Survey of crystals of three elements: Fermi velocities

Calculations with WC in GPAW 26.7.0 give the Fermi velocities of the 13 crystals of three elements listed below. The crystal structures had been relaxed with PBEsol before these calculations. The mean atomic mass in the table follows from the formula alone and needs no calculation.

| crystal | structure | mean atomic mass (u) | mean Fermi velocity (×10⁵ m/s) |
|---|---|---|---|
| FeNiB2 | Amm2 | 34.04 | 3.059 |
| TiCrN | P3m1 | 37.96 | 3.484 |
| MoSiC | I4mm | 45.35 | 4.700 |
| MnMoP2 | P-3m1 | 53.21 | 3.953 |
| TiCoCu2 | P4mm | 58.47 | 2.726 |
| MgCuSe2 | P-6m2 | 61.45 | 3.626 |
| TaNbC2 | P4/mmm | 74.47 | 8.639 |
| CoPtSi2 | P4mm | 77.55 | 3.544 |
| TiWN | P3m1 | 81.90 | 5.417 |
| InHgO2 | R-3m | 86.85 | 3.478 |
| TaWC2 | R-3m | 97.20 | 7.493 |
| TiSnTe | P3m1 | 98.06 | 4.312 |
| TaCu2Rh | P4/mmm | 102.74 | 2.919 |

The highest Fermi velocity belongs to TaNbC2 (8.639 ×10⁵ m/s), the lowest Fermi velocity to TiCoCu2 (2.726 ×10⁵ m/s). Sorting by mean atomic mass leaves the Fermi velocity without a recognisable pattern. Among the 3 crystals that contain carbon, the mean Fermi velocity is 6.944 ×10⁵ m/s. The other crystals give a mean of 3.652 ×10⁵ m/s.